Computed maximum shift of a host atom, defect formation energy and outward shift of the neighbours for point defects in crystals that contain carbon

Calculated values of maximum shift of a host atom, defect formation energy and outward shift of the neighbours for 8 point defects in crystals that contain carbon are collected in the table. The calculations used PBEsol in VASP.

| crystal | crystal structure | defect | max. shift of a host atom (Å) | defect formation energy (eV) | mean outward shift of neighbours (Å) |
|---|---|---|---|---|---|
| NbSi3C4 | R3m | C vacancy (site 2 of 4), cell of 31 atoms | 0.182 | 0.8 | −0.149 |
| Ta2C | CdI2 type | Ta vacancy, −1.5% biaxial strain in the (0001) plane, cell of 26 atoms | 0.060 | 4.3 | 0.059 |
| TiNbAlC | P-3m1 | C vacancy (next to 6 Ti), cell of 31 atoms | 0.069 | 3.1 | 0.068 |
| RbC2N3 | Pbcm | Rb vacancy, cell of 23 atoms | 0.479 | 4.7 | 0.224 |
| Nb2CN | Imma | C vacancy (site 2 of 2), cell of 31 atoms | 0.077 | 0.0 | 0.034 |
| Si4GeC5 | P3m1 | C vacancy (site 1 of 5), cell of 39 atoms | 0.086 | 4.0 | 0.039 |
| Ta4CN | P-3m1 | N-on-C antisite, cell of 24 atoms | 0.006 | −0.9 | −0.001 |
| Zr4CN3 | Pm-3m | N vacancy, cell of 31 atoms | 0.087 | 3.6 | 0.086 |

The outward shift of the neighbours is largest for the Rb vacancy in RbC2N3 (0.224 Å) and smallest for the C vacancy in NbSi3C4 (−0.149 Å). As a rule, a higher defect formation energy goes with a larger outward shift of the neighbours in this table. Against the trend, the outward shift of the neighbours of the Ta vacancy in Ta2C (0.059 Å) is smaller than that of the N vacancy in Zr4CN3 (0.086 Å), even though the defect formation energy of the Ta vacancy in Ta2C is higher, 4.3 eV against 3.6 eV. On average, the outward shift of the neighbours is −0.016 Å for the 3 crystals that contain niobium and 0.081 Å for the others. Here every defect is neutral, and atoms are taken from or added to the pure elements.